## Table of band gap and surface energy for films that contain rubidium

This table gives band gap and surface energy for 7 films that contain rubidium. They were computed in VASP at the PBEsol level.

| crystal | crystal structure | film | band gap (eV) | surface energy (J/m²) |
|---|---|---|---|---|
| RbBSe3(010) | P2_1/c | 6.1 Å | 1.8 | 0.124 |
| RbMo3Te3(0001) | P6_3/m | 6.9 Å | 0.0 | 0.799 |
| CsRbSe(100) | P4/nmm | 5.7 Å | 1.6 | 0.185 |
| RbK2Cl3(110) | I4/mmm | 12.7 Å | 4.9 | 0.118 |
| RbAsF6(11-20) | R-3 | 7.6 Å | 5.4 | 0.070 |
| Rb2TiCl6(111) | Fm-3m | 11.4 Å | 2.2 | 0.069 |
| RbAuO2(100) | Cmcm | 11.8 Å | 0.9 | 0.196 |

Crystals with a higher surface energy mostly have a smaller band gap. The tendency does not hold for RbK2Cl3(110) and Rb2TiCl6(111). Although the surface energy of RbK2Cl3(110), 0.118 J/m², is higher than that of Rb2TiCl6(111), 0.069 J/m², its band gap of 4.9 eV is larger than the 2.2 eV of Rb2TiCl6(111). At 0.799 J/m², the surface energy of RbMo3Te3(0001) is the highest in the table. The lowest is that of Rb2TiCl6(111), at 0.069 J/m². Although their surface energies are close (0.070 J/m² for RbAsF6(11-20), 0.069 J/m² for Rb2TiCl6(111)), the band gap of RbAsF6(11-20) is 5.4 eV and that of Rb2TiCl6(111) is 2.2 eV.